Calculated transverse speed of sound and elastic constant C33 for crystals of space group R-3m

The table below lists the transverse speed of sound and elastic constant C33 of 14 crystals of space group R-3m. All values were calculated with SevenNet-l3i5 in SevenNet 0.13.0.

| crystal | transverse speed of sound (km/s) | C33 (GPa) |
|---|---|---|
| VMnN2 | 3.8 | 388.7 |
| Mn3Fe3Ge2 | 2.9 | 357.7 |
| Ru5Si4Ge | 2.5 | 338.3 |
| ZrNbO4 | 3.3 | 309.5 |
| Ga3InCd2O8 | 2.8 | 278.0 |
| Al4CoIr2 | 2.2 | 260.8 |
| Rh3Ge2Se2 | 1.9 | 235.8 |
| FeCoSi4 | 1.9 | 227.4 |
| Cu3Ag2 | 1.8 | 172.0 |
| Mn2HgIr4Ge | 1.4 | 155.0 |
| GaInSb2 | 1.4 | 63.5 |
| Cs2Pb3Bi | 1.0 | 40.9 |
| AlInTe2 | 1.6 | 40.3 |
| Rb2Pb3Bi | 1.0 | 38.7 |

- As a rule, crystals with a higher transverse speed of sound also have a higher elastic constant C33, though the rule does not hold in every case.
- We can see an exception when we compare AlInTe2 with Mn2HgIr4Ge. AlInTe2 has the higher transverse speed of sound (1.6 km/s against 1.4 km/s), and yet its elastic constant C33 of 40.3 GPa is lower than the 155.0 GPa of Mn2HgIr4Ge.
- It helps to compare groups. Among the 3 crystals that contain manganese, the transverse speed of sound averages 2.7 km/s, whereas the remaining crystals average 1.9 km/s.